Calculated band gaps of crystals of space group P3m1 that contain silicon

For 8 crystals of space group P3m1 that contain silicon, we calculated the band gaps with revPBE in SIESTA, and the results are collected in the table below. Each structure had been relaxed with PBE before the present calculations. Unlike the other columns, the mean atomic mass is obtained from the formula rather than from the calculations.

| crystal | band gap (eV) | mean atomic mass (u) |
|---|---|---|
| CaAl2SiPb | 0.00 | 65.9 |
| Si7GeC8 | 1.89 | 22.8 |
| Si5Ge | 0.63 | 35.5 |
| SiC | 1.79 | 20.0 |
| TaSi7C8 | 0.00 | 29.6 |
| CoNiRuSi6 | 0.00 | 43.0 |
| Si7SnC8 | 0.91 | 25.7 |
| Si5C | 0.00 | 25.4 |

Although their mean atomic masses are almost equal, 25.7 u for Si7SnC8 and 25.4 u for Si5C, the band gaps differ markedly: 0.91 eV against 0.00 eV. A higher mean atomic mass mostly goes together with a smaller band gap. For Si5Ge and Si5C, the trend does not hold: the mean atomic mass is 35.5 u for Si5Ge and 25.4 u for Si5C, whereas the band gap is 0.63 eV and 0.00 eV, respectively, so the band gap of Si5Ge is larger. Separating the 5 crystals that contain carbon from the rest gives mean band gaps of 0.92 eV and 0.21 eV, respectively. Compared with measured band gaps, those obtained with revPBE are usually smaller.